What follows is a table of 8 crystals of two elements, each given with its maximum atomic spin moment and density of states near the Fermi level. None of these figures was measured: they come from calculations with WC, carried out in Elk. The atomic positions and cell shapes come from a prior relaxation at the PBE level.

```
crystal   structure  max. spin moment of an atom (μB)  DOS within 0.2 eV of the Fermi level (states/eV per atom)
AlFe      CsCl type                               0.7                                                       1.11
TiCo      CsCl type                               0.8                                                       1.01
TiTe      rock salt                               1.0                                                       1.78
VFe       CsCl type                               1.1                                                       1.31
CrN       rock salt                               2.2                                                       1.26
AlFe3         Fm-3m                               2.4                                                       0.90
FePd3    Cu3Au type                               3.3                                                       0.87
TbTe        WC type                               5.7                                                       3.60
```

No consistent connection between maximum atomic spin moment and density of states near the Fermi level can be read from these values. The maximum atomic spin moment ranges from 0.7 μB for AlFe to 5.7 μB for TbTe.